## Data on band gap, mean nearest-neighbour distance and density for crystals of space group R-3

We report the calculated band gap, mean nearest-neighbour distance and density of 13 crystals of space group R-3. All values come from PBE runs in GPAW.

```
crystal,band gap (eV),mean nearest-neighbour distance (Å),density (g/cm³)
CoCu5Sn6,0.0,2.5725,8.0
Ni5CuSe6,0.0,2.4944,7.3
ZnIn2GeO6,1.2,1.9911,6.7
BaPtF6,2.6,2.0463,5.1
AlGaO3,3.6,1.9087,5.0
RbBiF6,3.0,2.1606,4.5
ScNbS3,0.0,2.5210,3.9
MgTiO3,3.6,1.9154,3.8
NaBiH6,0.0,1.9570,3.7
C,3.4,1.4951,3.5
NaAsF6,4.7,1.8898,3.2
KAsF6,4.8,1.9282,3.1
BaTiF6,4.9,1.9831,2.9
```

- With 8.0 g/cm³, CoCu5Sn6 shows the highest density. BaTiF6 shows the lowest, with 2.9 g/cm³.
- A higher density mostly goes with a smaller band gap.
- The trend does not hold for AlGaO3 and NaBiH6. Although the density of AlGaO3 is higher (5.0 g/cm³ versus 3.7 g/cm³), its band gap, 3.6 eV, is larger than that of NaBiH6, 0.0 eV.
- For the 5 crystals that contain fluorine, the density averages 3.8 g/cm³, compared with 5.2 g/cm³ for the rest.